This table gives the transverse speed of sound, phonon-limited resistivity at 300 K and electron mean free path at 300 K of 7 crystals of space group P4/nmm that contain nitrogen. Every value was computed with PBEsol using the unnamed code.

| crystal | transverse speed of sound (km/s) | resistivity from phonons at 300 K (μΩ cm) | electron mean free path at 300 K (nm) |
|---|---|---|---|
| TiTa2N | 2.39 | 29.0 | 5 |
| TiV2N | 3.84 | 33.8 | 4 |
| HfNbN | 3.13 | 24.5 | 6 |
| ZrHfN2 | 3.95 | 12.4 | 6 |
| ZrVN | 4.50 | 14.4 | 9 |
| TaNbN | 3.08 | 25.7 | 4 |
| TiMo2N | 3.88 | 27.2 | 6 |

Among all entries, ZrVN shows the highest transverse speed of sound (4.50 km/s) and TiTa2N the lowest (2.39 km/s). In general, a higher transverse speed of sound goes with a longer electron mean free path at 300 K in this table. TiV2N and TiTa2N run against this tendency: TiV2N has the higher transverse speed of sound of the two (3.84 km/s against 2.39 km/s), yet its electron mean free path at 300 K is shorter (4 nm against 5 nm).